This table gives the mean nearest-neighbour distance, band gap and surface energy of 17 films with (11-20) faces. The figures were calculated, using r2SCAN within VASP 6.6.1.

| crystal | crystal structure | film | mean nearest-neighbour distance (Å) | band gap (eV) | surface energy (J/m²) |
|---|---|---|---|---|---|
| Al2Cu(11-20) | CdI2 type | 4.3 Å | 2.522 | 0.00 | 1.23 |
| LaHg2(11-20) | P6/mmm | 10.0 Å | 3.072 | 0.00 | 0.92 |
| AlP(11-20) | NiAs type | 8.9 Å | 2.423 | 0.00 | 1.06 |
| TaN(11-20) | WC type | 4.4 Å | 2.114 | 0.00 | 3.51 |
| NiS(11-20) | R3m | 18.8 Å | 2.217 | 0.00 | 0.67 |
| AgAu(11-20) | WC type | 5.7 Å | 2.749 | 0.00 | 1.04 |
| Ag3Pd(11-20) | P-6m2 | 8.4 Å | 2.756 | 0.00 | 1.23 |
| CaCuP(11-20) | P6_3/mmc | 8.0 Å | 2.446 | 0.99 | 1.19 |
| Cs2O(11-20) | R-3m | 14.4 Å | 2.747 | 1.11 | 0.23 |
| In2SbAs(11-20) | P3m1 | 8.9 Å | 2.673 | 1.23 | 0.39 |
| In3AsP2(11-20) | P3m1 | 8.4 Å | 2.546 | 1.46 | 0.64 |
| ZnHgTeS(11-20) | P3m1 | 8.6 Å | 2.416 | 1.51 | 0.20 |
| MnZnS2(11-20) | P3m1 | 7.7 Å | 2.307 | 1.59 | 0.51 |
| LaCuO2(11-20) | R-3m | 9.6 Å | 1.931 | 2.14 | 0.84 |
| Al4SbAs2P(11-20) | P3m1 | 4.1 Å | 2.384 | 2.14 | 0.59 |
| ZnS(11-20) | R3m | 7.6 Å | 2.270 | 3.15 | 0.52 |
| MgTe(11-20) | wurtzite | 13.8 Å | 2.756 | 3.28 | 0.35 |

The mean nearest-neighbour distance ranges from 1.931 Å for LaCuO2(11-20) up to 3.072 Å for LaHg2(11-20). The band gap and the mean nearest-neighbour distance show no obvious connection across these crystals.